For each of 11 crystals of space group R-3m, the band gap, elastic constant C13 and elastic constant C44 were calculated using optB88-vdW as implemented in CP2K 2026.2, and the results are collected in the following table.

```
crystal	band gap (eV)	C13 (GPa)	C44 (GPa)
InAgO2	0.18	71.9	2.86
ScAgO2	2.07	78.0	8.16
Sc2Te2Se	0.31	12.8	11.76
AgBiO2	0.91	72.1	12.58
HgPbTe2	0.00	32.4	13.18
GaAgO2	0.53	68.3	13.97
KLaTe2	1.44	17.0	19.47
LaTlSe2	1.51	27.2	24.60
LaTlS2	1.90	30.5	24.83
ZrGeN2	0.25	75.5	73.92
SiC	0.89	37.5	127.61
```

The band gap ranges from 0.00 eV for HgPbTe2 to 2.07 eV for ScAgO2. The data do not reveal any clear connection between the band gap and the elastic constant C44. Of the crystals listed, 3 contain lanthanum. Their band gap averages 1.62 eV, whereas the remaining crystals average 0.64 eV.